## Table of maximum gap near the Fermi level and maximum atomic spin moment, point defects in crystals that contain hafnium

Calculation setup: SCAN, code VASP. The table gives maximum gap near the Fermi level and maximum atomic spin moment for 6 point defects in crystals that contain hafnium. The input structures are PBE-relaxed.

```json
[
  {"crystal": "HfSiO4", "crystal structure": "I-4m2", "defect": "Al-doped, +1% biaxial strain in the (001) plane, cell of 24 atoms", "max. gap near the Fermi level (eV)": 5.1, "max. spin moment of an atom (μB)": 0.14},
  {"crystal": "Zr3HfO8", "crystal structure": "I-42m", "defect": "16.7% Bi", "max. gap near the Fermi level (eV)": 3.3, "max. spin moment of an atom (μB)": 0.19},
  {"crystal": "HfTiGe2O8", "crystal structure": "I-4m2", "defect": "Al-doped, cell of 24 atoms", "max. gap near the Fermi level (eV)": 3.1, "max. spin moment of an atom (μB)": 0.15},
  {"crystal": "ZrHfO4", "crystal structure": "P-4m2", "defect": "Zr vacancy, cell of 23 atoms", "max. gap near the Fermi level (eV)": 3.1, "max. spin moment of an atom (μB)": 0.67},
  {"crystal": "HfSnO4", "crystal structure": "Cmmm", "defect": "Sn vacancy, +1.6% biaxial strain in the (100) plane, cell of 23 atoms", "max. gap near the Fermi level (eV)": 2.0, "max. spin moment of an atom (μB)": 0.70},
  {"crystal": "HfGeSn2N4", "crystal structure": "Cm", "defect": "V-doped, cell of 32 atoms", "max. gap near the Fermi level (eV)": 0.8, "max. spin moment of an atom (μB)": 0.87}
]
```

In most cases, the crystal with the larger maximum gap near the Fermi level has the smaller maximum atomic spin moment. Zr3HfO8 with 16.7% Bi goes against this: its maximum gap near the Fermi level is larger than that of Al-doped HfTiGe2O8 (3.3 eV against 3.1 eV), yet its maximum atomic spin moment is larger (0.19 μB against 0.15 μB). The maximum atomic spin moment of V-doped HfGeSn2N4 is the largest in the set (0.87 μB), and that of Al-doped HfSiO4 is the smallest (0.14 μB).